# Crystals that contain bromine: calculated density and volume per atom

The values in the table were obtained from r2SCAN calculations in VASP and cover the density and volume per atom of 15 crystals that contain bromine. The column for mean atomic mass was filled in from the formulas, not from the calculations.

| crystal | structure | mean atomic mass (u) | density (g/cm³) | volume per atom (Å³) |
|---|---|---|---|---|
| CsPbI2Br | P4/mmm | 135 | 4.7 | 48.0 |
| RbBr | CsCl type | 83 | 3.9 | 35.2 |
| K2IBr | R-3m | 71 | 3.0 | 40.1 |
| Te2Br | antifluorite | 112 | 5.6 | 32.9 |
| NaSrBr3 | cubic perovskite | 70 | 2.8 | 41.7 |
| RbBr | zinc blende | 83 | 2.4 | 57.9 |
| Rb2BrCl | R-3m | 72 | 3.1 | 38.7 |
| CsAuBr3 | I4/mmm | 114 | 5.4 | 34.9 |
| K2Br | antifluorite | 53 | 1.9 | 45.0 |
| Mo2Br | cubic Laves | 91 | 8.2 | 18.4 |
| ZrBrN | P-3m1 | 62 | 4.3 | 24.1 |
| K3Br | Cu3Au type | 49 | 1.6 | 51.1 |
| RbBr | NiAs type | 83 | 3.3 | 41.4 |
| RbCaBr3 | cubic perovskite | 73 | 3.3 | 36.7 |
| CsBr | P6_3/mmc | 106 | 2.9 | 60.7 |

- Mo2Br gave the highest density of all the crystals listed (8.2 g/cm³), and K3Br gave the lowest density (1.6 g/cm³).
- Crystals with a higher density mostly had a smaller volume per atom.
- Comparing CsPbI2Br with Rb2BrCl went against the tendency: the density of CsPbI2Br was higher (4.7 g/cm³ against 3.1 g/cm³), yet its volume per atom was larger (48.0 Å³ against 38.7 Å³).
- CsPbI2Br took up more volume per atom than Rb2BrCl and was still denser. The reason was the mean atomic mass, which was 135 u for CsPbI2Br and 72 u for Rb2BrCl.
- A mean density of 2.2 g/cm³ was found for the 3 crystals that contain potassium, and one of 4.2 g/cm³ for all others.